We used VASP with rev-vdW-DF2 to calculate the band gap and lattice parameter a of 11 crystals of space group R3 that contain oxygen, and the table summarizes what came out. Unlike the other columns, the mean atomic mass comes straight from the chemical formula and was not calculated.

```
crystal    band gap (eV)  a (Å)  mean atomic mass (u)
Ge3SnO6             2.94  5.110                    43
TiZn2GeO6           2.53  5.088                    35
NbSn2BiO6           1.97  5.606                    64
AlIn3O6             1.67  5.368                    47
SnPb3O6             1.47  5.693                    84
WSiSnO6             1.32  5.444                    47
VIr3O6              0.19  5.259                    72
Ti3VO6              0.00  5.042                    29
TiAl3O6             0.00  4.894                    22
CrSiSnO6            0.00  5.013                    33
MoSiSnO6            0.00  5.072                    38
```

As a rule, though not in every case, the crystals with a higher mean atomic mass are also those with a larger lattice parameter a. VIr3O6 and WSiSnO6 run against this tendency. Although the mean atomic mass of VIr3O6 is higher, 72 u as against 47 u, its lattice parameter a (5.259 Å) is smaller than that of WSiSnO6 (5.444 Å).

Going down the group in the series CrSiSnO6 5.013 Å, MoSiSnO6 5.072 Å, WSiSnO6 5.444 Å, the lattice parameter a rises at every step. Averaged over the 3 crystals that contain titanium, the lattice parameter a is 5.008 Å, whereas the remaining crystals average 5.321 Å.